The 10 crystals of space group Immm that contain silicon below are listed with their band gaps, computed by r2SCAN in GPAW 26.7.0. The mean atomic mass is fixed by the formula and does not depend on the calculations.

| crystal | band gap (eV) | mean atomic mass (u) |
|---|---|---|
| Si2GeSnO8 | 3.4 | 31 |
| Hf3SiO8 | 3.3 | 58 |
| HfSi2GeO8 | 3.2 | 36 |
| Zr3SiO8 | 3.1 | 36 |
| Ti3SiO8 | 2.0 | 25 |
| Co2Ni3Si10 | 0.0 | 38 |
| Hf4TiSi5 | 0.0 | 90 |
| Ta3NbSiC3 | 0.0 | 87 |
| WMo3Si8 | 0.0 | 58 |
| VW3Si8 | 0.0 | 69 |

A higher mean atomic mass mostly goes with a smaller band gap in these crystals. The trend does not hold for Hf3SiO8 relative to Ti3SiO8: mean atomic mass 58 u against 25 u, band gap 3.3 eV against 2.0 eV. The crystal with the higher mean atomic mass thus has the larger band gap. Down the group, the band gap increases at each step: Ti3SiO8 2.0 eV, Zr3SiO8 3.1 eV, Hf3SiO8 3.3 eV.